## Single layers that contain oxygen: calculated minimum direct gap, ionisation energy and in-plane Young's modulus

The following table gives minimum direct gap, ionisation energy and in-plane Young's modulus for 9 single layers that contain oxygen. The values were obtained with PBE, as implemented in GPAW.

| crystal | minimum direct gap (eV) | ionisation energy (eV) | in-plane Young's modulus (N/m) |
|---|---|---|---|
| CaH2O2 | 3.724 | 4.938 | 42 |
| ZnH2O2 | 2.350 | 3.989 | 47 |
| GeO2 | 3.187 | 8.399 | 53 |
| MgH2O2 | 3.359 | 4.575 | 65 |
| SnO2 | 3.243 | 8.330 | 119 |
| CaO | 2.501 | 3.818 | 121 |
| GeSnO4 | 2.981 | 8.396 | 132 |
| PtO2 | 2.143 | 6.956 | 132 |
| WO2 | 1.901 | 6.345 | 234 |

In this set, WO2 has the smallest minimum direct gap, 1.901 eV, and CaH2O2 the largest, 3.724 eV. As a tendency, the minimum direct gap is smaller for the crystals with a higher in-plane Young's modulus. SnO2 does not follow this tendency: its in-plane Young's modulus is higher than that of ZnH2O2 (119 N/m compared with 47 N/m), yet its minimum direct gap is larger (3.243 eV compared with 2.350 eV). SnO2 and CaO have almost the same in-plane Young's modulus (119 N/m and 121 N/m) but clearly different minimum direct gap (3.243 eV and 2.501 eV).